## Table of minimum direct gap and effective hole mass for crystals of space group C2/m

For 15 crystals of space group C2/m, minimum direct gap and effective hole mass were computed using PBE in the unnamed plane-wave code, and the results are collected below.

| crystal | minimum direct gap (eV) | hole mass (mₑ) |
|---|---|---|
| Si3Ge2 | 0.797 | 0.2 |
| Y2AlN3 | 0.677 | 0.3 |
| Sc3AlN4 | 1.359 | 0.4 |
| TlAu7O4 | 0.679 | 0.4 |
| NaAu7O4 | 0.571 | 0.4 |
| Sc3InN4 | 0.993 | 0.5 |
| Na2AgBi3S6 | 1.414 | 0.5 |
| Y2Sc2InN5 | 1.312 | 0.5 |
| ScAl3Ga2N6 | 2.975 | 0.5 |
| KTi2BiO6 | 2.661 | 0.7 |
| HfTiZn2O6 | 2.537 | 0.9 |
| ZrTiZn2O6 | 2.523 | 0.9 |
| Zn6GeO7 | 1.571 | 1.1 |
| CdSn2O3 | 1.659 | 1.8 |
| HfTi3O8 | 1.948 | 3.0 |

Sorting by minimum direct gap puts the crystals roughly, but not strictly, in order of rising effective hole mass. Compare ScAl3Ga2N6 with Zn6GeO7. The minimum direct gap of ScAl3Ga2N6 is 2.975 eV, that of Zn6GeO7 1.571 eV, and yet the effective hole mass of ScAl3Ga2N6 (0.5 mₑ) is smaller than that of Zn6GeO7 (1.1 mₑ). Of all entries, HfTi3O8 has the largest effective hole mass (3.0 mₑ) and Si3Ge2 the smallest (0.2 mₑ).